We calculated the volume per atom and minimum direct gap of 10 crystals of three elements with PBEsol in ABINIT. The results are collected in the table. The mean atomic mass is derived from the composition and does not depend on the calculations.

```
crystal         structure  mean atomic mass (u)  volume per atom (Å³)  minimum direct gap (eV)
MgHgSe2             P-4m2                    96                27.412                    0.563
NaNbO3               P4mm                    33                12.359                    2.587
NaNbO3                R3m                    33                12.358                    3.283
La2SO2              P-3m1                    68                19.175                    3.146
AlIn3P4              P3m1                    62                24.105                    1.022
Sr2HN                R-3m                    48                19.168                    1.782
Sc3GaN4              R-3m                    33                10.701                    1.490
BaZrO3   cubic perovskite                    55                14.672                    3.335
MgZn2S3               R3m                    42                20.280                    2.311
Sc2InN3            I4/mmm                    41                11.677                    0.476
```

The minimum direct gap ranges from 0.476 eV for Sc2InN3 to 3.335 eV for BaZrO3. Within this set, knowing the minimum direct gap of a crystal says little about its mean atomic mass. The 4 crystals that contain oxygen have a mean minimum direct gap of 3.088 eV. For the others, the mean is 1.274 eV.